The table lists effective electron mass, formation energy and mean nearest-neighbour distance for 14 crystals of space group Cm, calculated with PBE in GPAW 26.7.0.

| crystal | electron mass (mₑ) | formation energy (eV/atom) | mean nearest-neighbour distance (Å) |
|---|---|---|---|
| Al2GaIn2As5 | 0.03 | -0.3532 | 2.52 |
| Zn2Cd2HgSe3S2 | 0.06 | -0.5905 | 2.50 |
| Zn3CdO4 | 0.08 | -1.2939 | 2.02 |
| Mg2Cd3Te4Se | 0.11 | -0.6726 | 2.76 |
| Zn6TeSO4 | 0.13 | -1.0616 | 2.10 |
| Mg3ZnCd2Se3S3 | 0.17 | -0.9876 | 2.48 |
| Ge3TeSeS | 0.20 | -0.1757 | 2.62 |
| Mg6Se5S | 0.21 | -1.2885 | 2.55 |
| Ge5Te4S | 0.23 | -0.1131 | 2.74 |
| YAl3PN3 | 0.34 | -1.1134 | 1.99 |
| Hf2Pt2SeS7 | 0.44 | -0.8783 | 2.45 |
| Li4SiGeTe6 | 0.53 | -0.5230 | 2.62 |
| YAl3P4 | 0.61 | -0.6558 | 2.42 |
| ZnCdSn4O6 | 0.79 | -1.1800 | 2.16 |

The values of mean nearest-neighbour distance and effective electron mass in the table are not related in a clear way. The largest value of effective electron mass is found for ZnCdSn4O6, the smallest for Al2GaIn2As5. The two values are 0.79 mₑ and 0.03 mₑ.